**Table of effective electron mass, formation energy and effective hole mass for crystals of space group C2/m**

Table 1 lists the effective electron mass, formation energy and effective hole mass of 7 crystals of space group C2/m. I calculated all values with PBE in the unnamed code.

| crystal | electron mass (mₑ) | formation energy (eV/atom) | hole mass (mₑ) |
|---|---|---|---|
| Sc4In3N7 | 0.91 | -0.9008 | 0.490 |
| Sc3GaIn2N6 | 0.07 | -0.7531 | 0.621 |
| ZrZnO3 | 0.44 | -2.5570 | 0.889 |
| Mg4Cd3O7 | 0.22 | -1.8876 | 1.256 |
| Mg4Zn2CdO7 | 0.25 | -2.0013 | 1.276 |
| SiPb2N2Cl2 | 0.56 | -0.3695 | 1.326 |
| Cd2P2O7 | 0.40 | -1.8860 | 1.627 |

In this set, the formation energy is highest for SiPb2N2Cl2 and lowest for ZrZnO3, at -0.3695 eV/atom and -2.5570 eV/atom respectively. Knowing the formation energy of a crystal here gives no clear indication of its effective electron mass. Of the crystals in the table, 4 contain oxygen. Their formation energy averages -2.0830 eV/atom, against -0.6745 eV/atom for all others.